# Mean nearest-neighbour distance, density and formation energy of crystals of space group Pmmm that contain ruthenium from calculation

The following table reports calculated mean nearest-neighbour distance, density and formation energy for 13 crystals of space group Pmmm that contain ruthenium, obtained with PBEsol in GPAW 26.7.0. The mean atomic mass is included for reference and is fixed by the formula, independent of the calculations.

| crystal | mean nearest-neighbour distance (Å) | density (g/cm³) | formation energy (eV/atom) | mean atomic mass (u) |
|---|---|---|---|---|
| TaRuO4 | 1.9806 | 8.627 | −1.914 | 57.7 |
| Co3Ni2Ru | 2.4258 | 9.947 | 0.091 | 65.9 |
| Al8Co3Ru5 | 2.5200 | 7.400 | −0.606 | 56.1 |
| NiRu3 | 2.5526 | 11.847 | 0.128 | 90.5 |
| CoNiPtRu | 2.5621 | 13.845 | 0.102 | 103.4 |
| NbCoAgRu | 2.6394 | 10.627 | 0.087 | 90.2 |
| NiPdPtRu | 2.6634 | 14.283 | 0.138 | 115.3 |
| CoRuWMo | 2.6640 | 13.463 | 0.026 | 109.9 |
| TaCoIrRu | 2.6671 | 16.267 | −0.389 | 133.3 |
| Ru3W | 2.6710 | 14.489 | 0.070 | 121.8 |
| TiTaAlRu | 2.6847 | 9.756 | −0.351 | 89.2 |
| InCuAgRu | 2.7160 | 10.526 | 0.150 | 96.8 |
| HfRu2W | 2.7163 | 15.011 | −0.150 | 141.1 |

With a mean nearest-neighbour distance of 2.7163 Å, HfRu2W stands at the upper end of the range, while TaRuO4, at 1.9806 Å, marks the lower end. A larger mean nearest-neighbour distance is, for most of the crystals, accompanied by a higher mean atomic mass. Comparing TiTaAlRu and CoNiPtRu shows a deviation from this behaviour, since TiTaAlRu combines a larger mean nearest-neighbour distance (2.6847 Å against 2.5621 Å) with a mean atomic mass that is lower (89.2 u against 103.4 u). A comparison of InCuAgRu and HfRu2W reveals a clear difference in mean atomic mass (96.8 u and 141.1 u) despite nearly equal values of the mean nearest-neighbour distance (2.7160 Å and 2.7163 Å).